For 11 crystals of space group Cm, the minimum optical phonon frequency, shear modulus and bulk modulus were calculated with MACE-MPA-0 in MACE 0.3.16, and the results are collected in the following table.

```
crystal,min. optical phonon at Γ (cm⁻¹),shear modulus (GPa),bulk modulus (GPa)
MoSiGe,155,150,189.0
Zr2HfTi3N6,109,133,254.1
NbReSi2Ge2,100,113,174.4
CoPd2Pt,92,73,189.7
Sc3AlIn3N7,90,107,180.7
Hf5Se3S,71,42,83.2
V5P4Br4,71,19,27.4
Zn2CdTe2S,47,20,44.8
In6AsP5,41,18,53.2
Mg2ZnCdSe4,40,17,45.7
In5Sb2As2P,38,19,47.4
```

Crystals with a higher shear modulus tend to have a higher minimum optical phonon frequency as well. The tendency does not hold for Zn2CdTe2S and V5P4Br4. Here Zn2CdTe2S has the higher shear modulus (20 GPa, against 19 GPa for V5P4Br4), but its minimum optical phonon frequency, 47 cm⁻¹, is lower than the 71 cm⁻¹ found for V5P4Br4. Of the crystals listed, 3 contain phosphorus. Their mean minimum optical phonon frequency is 50 cm⁻¹, against 88 cm⁻¹ for the others. The values of the minimum optical phonon frequency extend from 38 cm⁻¹, obtained for In5Sb2As2P, up to 155 cm⁻¹, obtained for MoSiGe.